Formation energy, volume per atom and band gap of crystals that contain strontium

This table covers 11 crystals that contain strontium. Their formation energy, volume per atom and band gap were calculated in SIESTA at the PBEsol+D3(BJ) level. The mean atomic mass column is taken from the formulas rather than computed.

| crystal | mean atomic mass (u) | formation energy (eV/atom) | volume per atom (Å³) | band gap (eV) |
|---|---|---|---|---|
| SrF2 (fluorite) | 41.9 | -4.22 | 15.473 | 7.09 |
| BaSrGe2O6 (Fm-3m) | 46.6 | -2.51 | 11.513 | 0.00 |
| Sr2In2O5 (Ima2) | 53.9 | -2.34 | 15.350 | 1.06 |
| SrBiS2F (P4/nmm) | 75.9 | -2.02 | 21.877 | 0.78 |
| BaSrPb2O6 (Imm2) | 73.5 | -1.98 | 15.276 | 0.37 |
| BaSrAgSbO6 (I-4) | 55.1 | -1.95 | 13.749 | 0.70 |
| SrCdS2O8 (Amm2) | 32.7 | -1.88 | 13.008 | 3.00 |
| Sr6SnPbO2 (Fm-3m) | 88.4 | -1.79 | 25.622 | 0.00 |
| SrBiSbO6 (P312) | 57.2 | -1.65 | 15.305 | 1.37 |
| SrSi6N8 (Imm2) | 24.5 | -1.47 | 11.602 | 2.99 |
| SrBi2O6 (P-31m) | 66.8 | -1.40 | 16.014 | 0.92 |

As the mean atomic mass rises, the band gap mostly drops, though not in every case. Compare SrBi2O6 and BaSrGe2O6: SrBi2O6 has the higher mean atomic mass, 66.8 u against 46.6 u, yet its band gap of 0.92 eV is larger than the 0.00 eV found for BaSrGe2O6. Mean band gap: 0.93 eV for the 8 crystals that contain oxygen, 3.62 eV for the others.